Listed below are 8 films that contain oxygen together with their electron affinity, band gap and ionisation energy, as obtained from calculations with vdW-DF-C09 in SIESTA 5.4.2. All calculations used structures that had previously been relaxed with r2SCAN.

| crystal | crystal structure | film | electron affinity (eV) | band gap (eV) | ionisation energy (eV) |
|---|---|---|---|---|---|
| TaAlO4(110) | I4_1md | 9.2 Å | 5.019 | 2.899 | 7.9 |
| HfSiO4(110) | I4_1/amd | 7.0 Å | 3.567 | 4.234 | 7.8 |
| HfSnO4(010) | Pnc2 | 7.3 Å | 5.301 | 2.310 | 7.6 |
| LiInSi2O6(001) | C2/c | 5.1 Å | 4.875 | 1.139 | 6.0 |
| MgO(11-20) | wurtzite | 6.6 Å | 2.325 | 3.156 | 5.5 |
| SrHfO3(100) | Pnma | 5.8 Å | 1.304 | 3.352 | 4.7 |
| Y2HfO5(001) | Cmcm | 16.1 Å | 0.879 | 3.441 | 4.3 |
| CaLaAlO4(100) | I4mm | 5.6 Å | 1.691 | 2.192 | 3.9 |

Crystals with a higher ionisation energy tend to have a larger electron affinity as well, although the relation is not strict. A counterexample is provided by TaAlO4(110) and HfSnO4(010). The former has the higher ionisation energy, 7.9 eV as opposed to 7.6 eV, but the smaller electron affinity, 5.019 eV as opposed to 5.301 eV. The electron affinity ranges from 0.879 eV for Y2HfO5(001) to 5.301 eV for HfSnO4(010).